For 16 films that contain phosphorus, the electron affinity, ionisation energy and band gap given below were calculated at the HSE03 level using VASP 6.6.1. The crystal structures had been relaxed beforehand with PBE.

| crystal | crystal structure | film | electron affinity (eV) | ionisation energy (eV) | band gap (eV) |
|---|---|---|---|---|---|
| Al5As2P3(11-20) | R3m | 4.0 Å | 3.6 | 6.25 | 2.7 |
| Al5As4P(11-20) | R3m | 4.0 Å | 3.6 | 6.09 | 2.5 |
| Al2AsP(11-20) | R3m | 7.9 Å | 4.1 | 5.90 | 1.8 |
| Al5As3P2(11-20) | R3m | 8.0 Å | 4.1 | 5.86 | 1.7 |
| Al2In2AsP3(11-20) | – | 8 Å, As at the surface | 3.8 | 5.71 | 1.9 |
| Al2In3As4P(010) | Cm | 4.2 Å | 3.4 | 5.70 | 2.3 |
| ZnGeP2(110) | I-42d | 7.8 Å | 4.5 | 5.67 | 1.2 |
| In2PN(11-20) | P3m1 | 7.8 Å | 4.5 | 5.54 | 1.0 |
| In3AsP2(100) | I-4m2 | 4.3 Å | 3.4 | 5.53 | 2.2 |
| InP(10-10) | wurtzite | 14.5 Å | 4.0 | 5.42 | 1.4 |
| AlGa2SbP2(11-20) | P3m1 | 6.1 Å | 4.7 | 5.42 | 0.7 |
| Ga2SbP(100) | Pmn2_1 | 8.3 Å | 3.7 | 5.39 | 1.7 |
| Ga4As3P(11-20) | R3m | 10.1 Å | 4.0 | 5.34 | 1.3 |
| ZnSnAsP(010) | Cc | 12.3 Å | 4.3 | 5.30 | 1.0 |
| B2SbP(11-20) | P3m1 | 8.7 Å | 4.3 | 5.08 | 0.8 |
| Na3P(0001) | P6_3/mmc | 8.8 Å | 2.0 | 2.91 | 0.9 |

Crystals with a larger band gap tend to have a higher ionisation energy as well. The tendency does not hold for Ga2SbP(100) and In2PN(11-20). Although Ga2SbP(100) has a larger band gap (1.7 eV, against 1.0 eV for In2PN(11-20)), its ionisation energy of 5.39 eV is lower than the 5.54 eV of In2PN(11-20).